On the density and band gap of crystals of space group P-4m2

For 8 crystals of space group P-4m2 I calculated the density and band gap with PBE, using the unnamed plane-wave code, and the following table sets out the results. I have included the mean atomic mass, but it was not calculated in the same sense as the other columns. It comes from the formula alone.

| crystal | density (g/cm³) | band gap (eV) | mean atomic mass (u) |
|---|---|---|---|
| In6BiSb5 | 5.6 | 0.0 | 125.6 |
| Ge3Pb | 6.2 | 0.0 | 106.3 |
| Ga6BiSb5 | 5.6 | 0.0 | 103.0 |
| NbCo3Rh3W | 11.9 | 0.0 | 95.3 |
| GaInP2 | 4.3 | 0.8 | 61.6 |
| ZrHfO4 | 8.1 | 4.3 | 55.6 |
| LuNbO4 | 8.0 | 1.5 | 55.3 |
| GeSnC14 | 4.9 | 1.7 | 22.5 |

On the whole, crystals with a higher mean atomic mass have a smaller band gap, though the rule is not strict. Not every pair fits. For ZrHfO4 and LuNbO4 the mean atomic mass is 55.6 u and 55.3 u, the band gap 4.3 eV and 1.5 eV, so ZrHfO4 has the larger band gap in spite of its higher mean atomic mass. As a rule, PBE overestimates volumes a little, so the densities it gives are a little low.